# Computed maximum atomic spin moment and density of states near the Fermi level of point defects in crystals that contain tin

We compute the maximum atomic spin moment and density of states near the Fermi level of 10 point defects in crystals that contain tin with PBEsol, using the unnamed code, and collect the results in the table.

<table>
<tr><th>crystal</th><th>crystal structure</th><th>defect</th><th>max. spin moment of an atom (μB)</th><th>DOS within 0.4 eV of the Fermi level (states/eV per atom)</th></tr>
<tr><td>CoRu2Sn</td><td>Heusler</td><td>Sn-on-Co antisite, cell of 32 atoms</td><td>1.9</td><td>1.20</td></tr>
<tr><td>EuSn3</td><td>Cu3Au type</td><td>Eu interstitial, cell of 33 atoms</td><td>6.7</td><td>1.09</td></tr>
<tr><td>Co2AuSn</td><td>Pmmm</td><td>Ga-doped, +1% biaxial strain in the (100) plane, cell of 32 atoms</td><td>0.8</td><td>1.01</td></tr>
<tr><td>MnPtSn</td><td>half-Heusler</td><td>25% Ir</td><td>3.6</td><td>0.66</td></tr>
<tr><td>FeCu2SnSe4</td><td>I-42m</td><td>Sn vacancy, cell of 31 atoms</td><td>3.0</td><td>0.55</td></tr>
<tr><td>Sn</td><td>diamond</td><td>6.25% Fe</td><td>2.8</td><td>0.50</td></tr>
<tr><td>MnCo2Sn</td><td>Heusler</td><td>Pb-doped, cell of 32 atoms</td><td>3.2</td><td>0.46</td></tr>
<tr><td>Au5Sn</td><td>R32</td><td>V-doped, cell of 24 atoms</td><td>2.4</td><td>0.40</td></tr>
<tr><td>Cu3AuSn4</td><td>P-3m1</td><td>Mn-doped, cell of 32 atoms</td><td>2.8</td><td>0.36</td></tr>
<tr><td>Cu3Sn</td><td>P6_3/mmc</td><td>8.33% Mn</td><td>3.2</td><td>0.33</td></tr>
</table>

Of all entries, the Sn-on-Co antisite in CoRu2Sn has the highest density of states near the Fermi level, at 1.20 states/eV per atom, and Cu3Sn with 8.33% Mn has the lowest, at 0.33 states/eV per atom. Across the table, the density of states near the Fermi level gives no clear guide to the maximum atomic spin moment.